The ionisation energy, band gap and electron affinity shown here for 10 films with (110) faces were not measured but calculated, with optB88-vdW as implemented in SIESTA. The crystal structures had been relaxed beforehand with PBE.

| crystal | crystal structure | film | ionisation energy (eV) | band gap (eV) | electron affinity (eV) |
|---|---|---|---|---|---|
| SiGeO4(110) | C222_1 | 5.1 Å | 8.639 | 4.196 | 4.4 |
| SiO2(110) | I-4 | 6.3 Å | 8.325 | 3.494 | 4.8 |
| LiGaS2(110) | I-42d | 8.0 Å | 6.396 | 2.771 | 3.6 |
| YNbO4(110) | C2/c | 4.8 Å | 6.307 | 3.736 | 2.6 |
| SiC(110) | zinc blende | 4.6 Å, H-capped | 5.487 | 2.892 | 2.6 |
| HgTe(110) | zinc blende | 4.7 Å | 5.299 | 1.561 | 3.7 |
| In2AsP(110) | I-42d | 4.3 Å | 5.288 | 1.744 | 3.5 |
| TiPtSi(110) | half-Heusler | 10.4 Å | 4.055 | 0.161 | 3.9 |
| MgHfN2(110) | I-42d | 5.1 Å | 3.807 | 1.260 | 2.5 |
| Ca3BN3(110) | P4/mmm | 5.1 Å | 2.764 | 1.078 | 1.7 |

Of the crystals in the table, SiO2(110) had the largest electron affinity, at 4.8 eV, and Ca3BN3(110) the smallest, at 1.7 eV. Crystals with a larger electron affinity generally also had a higher ionisation energy. An exception to this tendency was TiPtSi(110): its electron affinity was larger than that of YNbO4(110) (3.9 eV against 2.6 eV), yet its ionisation energy was lower (4.055 eV against 6.307 eV). A mean electron affinity of 3.9 eV was found for the 4 crystals that contain silicon, and one of 2.9 eV for the rest.